The table below gives the density, volume per atom and formation energy of 12 crystals that contain germanium, calculated with PBEsol in SIESTA. Mean atomic masses are taken from the formulae and do not come from the calculations.

```json
[
  {"crystal": "SiGeSn2O8 (I-4)", "mean atomic mass (u)": 38.84, "density (g/cm³)": 6.3, "volume per atom (Å³)": 10.268, "formation energy (eV/atom)": -1.833},
  {"crystal": "LaGe (Pnma)", "mean atomic mass (u)": 105.77, "density (g/cm³)": 6.7, "volume per atom (Å³)": 26.160, "formation energy (eV/atom)": -0.882},
  {"crystal": "ZrPtSiGe (Pm)", "mean atomic mass (u)": 96.75, "density (g/cm³)": 9.4, "volume per atom (Å³)": 17.035, "formation energy (eV/atom)": -0.596},
  {"crystal": "MgGeN2 (R3m)", "mean atomic mass (u)": 31.24, "density (g/cm³)": 4.2, "volume per atom (Å³)": 12.245, "formation energy (eV/atom)": -0.576},
  {"crystal": "CoNi3Si3Ge (Pm)", "mean atomic mass (u)": 48.99, "density (g/cm³)": 6.7, "volume per atom (Å³)": 12.095, "formation energy (eV/atom)": -0.523},
  {"crystal": "Lu4GeSnTe2 (I-4)", "mean atomic mass (u)": 143.30, "density (g/cm³)": 6.5, "volume per atom (Å³)": 36.399, "formation energy (eV/atom)": -0.384},
  {"crystal": "Mo6SiGe (Pm-3)", "mean atomic mass (u)": 84.55, "density (g/cm³)": 9.6, "volume per atom (Å³)": 14.672, "formation energy (eV/atom)": -0.271},
  {"crystal": "Ge2Bi2Te5 (Cm)", "mean atomic mass (u)": 133.47, "density (g/cm³)": 7.0, "volume per atom (Å³)": 31.463, "formation energy (eV/atom)": -0.103},
  {"crystal": "SiGe4Sn8Pb3 (P3m1)", "mean atomic mass (u)": 118.12, "density (g/cm³)": 6.1, "volume per atom (Å³)": 32.270, "formation energy (eV/atom)": 0.159},
  {"crystal": "SiGe3Pb4 (Pm)", "mean atomic mass (u)": 134.35, "density (g/cm³)": 7.1, "volume per atom (Å³)": 31.368, "formation energy (eV/atom)": 0.343},
  {"crystal": "CdGeN2 (R-3m)", "mean atomic mass (u)": 53.26, "density (g/cm³)": 5.5, "volume per atom (Å³)": 16.095, "formation energy (eV/atom)": 0.582},
  {"crystal": "GeSnPbC (Pmm2)", "mean atomic mass (u)": 102.64, "density (g/cm³)": 7.2, "volume per atom (Å³)": 23.824, "formation energy (eV/atom)": 0.836}
]
```

The values of volume per atom span the interval between SiGeSn2O8, with 10.268 Å³, and Lu4GeSnTe2, with 36.399 Å³. The mean atomic masses and volumes per atom broadly rise together: crystals with a higher mean atomic mass mostly show a larger volume per atom.

SiGe3Pb4 is an exception: its mean atomic mass is higher than that of SiGe4Sn8Pb3 (134.35 u against 118.12 u), yet its volume per atom is smaller (31.368 Å³ against 32.270 Å³). Of the crystals listed, 3 contain lead. Their mean volume per atom is 29.154 Å³, compared with 19.604 Å³ for the others.